Calculated values of effective electron mass and effective hole mass are given below for 6 sheets that contain bismuth. All were obtained with r2SCAN+D3(BJ) in VASP. Relaxation of the structures had been carried out beforehand with PBE+D3(BJ).

| crystal | form | electron mass (mₑ) | hole mass (mₑ) |
|---|---|---|---|
| Bi2Sb4Te3Se6 | single layer | 0.119 | 1.1 |
| BiSbTe2Se | 3 layers | 0.102 | 1.0 |
| Bi2Se3 | 2 layers | 0.119 | 3.7 |
| BiTeCl | 2 layers | 0.182 | 1.5 |
| Bi2S3 | 2 layers | 0.277 | 2.1 |
| Bi2Te3 | 3 layers | 0.096 | 0.2 |

Crystals with a larger effective hole mass tend to have a larger effective electron mass as well, though not without exceptions. The tendency does not hold for Bi2Se3 compared with BiTeCl. With effective hole mass values of 3.7 mₑ and 1.5 mₑ, their effective electron masses are 0.119 mₑ and 0.182 mₑ, so the effective electron mass of Bi2Se3 is smaller. For Bi2Se3, an effective hole mass of 3.7 mₑ is obtained, the largest in the table. The smallest, 0.2 mₑ, is obtained for Bi2Te3.